Here 6 films that contain antimony are compared by their surface energy, work function and density of states near the Fermi level, each value calculated with r2SCAN+rVV10 as implemented in the unnamed plane-wave code.

| crystal | crystal structure | film | surface energy (J/m²) | work function (eV) | DOS within 0.2 eV of the Fermi level (states/eV per atom) |
|---|---|---|---|---|---|
| Rb2SbCl6(111) | Fm-3m | 5.8 Å | 0.15 | 5.210 | 0.37 |
| InCu2Sb(11-20) | P-6m2 | 8.4 Å | 1.11 | 4.596 | 0.48 |
| Cu3SbTe4(100) | I-42m | 15.1 Å | 0.63 | 5.102 | 0.48 |
| In2AuSb3(010) | Imm2 | 20.9 Å | 0.57 | 4.880 | 0.49 |
| ThSb(001) | rock salt | 12.6 Å | 0.82 | 3.541 | 0.73 |
| NiSb2(010) | Pnnm | 6.3 Å | 1.14 | 4.518 | 0.83 |

Density of states near the Fermi level and work function tend to move in opposite directions here, a higher density of states near the Fermi level mostly coming with a smaller work function. Compare In2AuSb3(010) with InCu2Sb(11-20). With 0.49 states/eV per atom against 0.48 states/eV per atom, In2AuSb3(010) has the higher density of states near the Fermi level, and still its work function is larger: 4.880 eV against 4.596 eV. At the top of the range stands NiSb2(010), with a density of states near the Fermi level of 0.83 states/eV per atom. At the bottom stands Rb2SbCl6(111), with 0.37 states/eV per atom.